Crystals with the wurtzite structure: density, mean nearest-neighbour distance and lattice parameter c

Below are density, mean nearest-neighbour distance and lattice parameter c for 13 crystals with the wurtzite structure. The values come from PET-MAD-S 1.6 calculations run in UPET.

| crystal | density (g/cm³) | mean nearest-neighbour distance (Å) | c (Å) |
|---|---|---|---|
| BeTe | 4.989 | 2.45 | 6.583 |
| LiI | 3.406 | 2.77 | 7.353 |
| WP | 10.996 | 2.38 | 8.085 |
| BN | 3.498 | 1.56 | 4.209 |
| CdAs | 5.768 | 2.59 | 7.748 |
| InSe | 5.212 | 2.76 | 8.781 |
| BeO | 3.033 | 1.64 | 4.372 |
| LiBr | 2.891 | 2.53 | 6.709 |
| LiCl | 1.717 | 2.37 | 6.283 |
| HgTe | 7.655 | 2.84 | 7.648 |
| CdS | 4.731 | 2.54 | 6.737 |
| InSi | 4.425 | 2.57 | 7.598 |
| AgBr | 5.124 | 2.70 | 7.042 |

Sorting by lattice parameter c brings out a trend. A larger lattice parameter c generally means a larger mean nearest-neighbour distance. The tendency does not always hold. For WP, the lattice parameter c is larger than for AgBr (8.085 Å against 7.042 Å), and still its mean nearest-neighbour distance is smaller (2.38 Å against 2.70 Å). Only one element changes in the series LiCl 2.37 Å, LiBr 2.53 Å, LiI 2.77 Å. The mean nearest-neighbour distance rises at every step down the group. 2.84 Å for HgTe is the largest mean nearest-neighbour distance listed. The smallest is 1.56 Å, for BN.